We have now calculated the layer spacing and band gap for 7 sheets that contain selenium, using r2SCAN+D3(BJ)-ATM in the unnamed plane-wave code, and the results are collected in the table.

| crystal | form | layer spacing (Å) | band gap (eV) |
|---|---|---|---|
| Sn4Se5S3 | 3 layers | 6.19 | 1.062 |
| Y2Te2Se | turned 180°, Te over Y | 10.33 | 1.273 |
| PtTeSe | 4 layers | 5.24 | 0.000 |
| NbMoSe4 | 2 layers | 6.42 | 0.000 |
| MoSeS | 4 layers | 6.49 | 1.170 |
| Nb2PdSe2S4 | 2 layers | 6.02 | 0.000 |
| GaSe | 3 layers | 8.10 | 1.858 |

Where the layer spacing is larger, the band gap is usually larger too. Y2Te2Se and GaSe go against this. The layer spacing of Y2Te2Se is larger (10.33 Å versus 8.10 Å), but its band gap, 1.273 eV, is smaller than the 1.858 eV of GaSe. NbMoSe4 and MoSeS have almost the same layer spacing (6.42 Å and 6.49 Å), but their band gap differs clearly, 0.000 eV against 1.170 eV.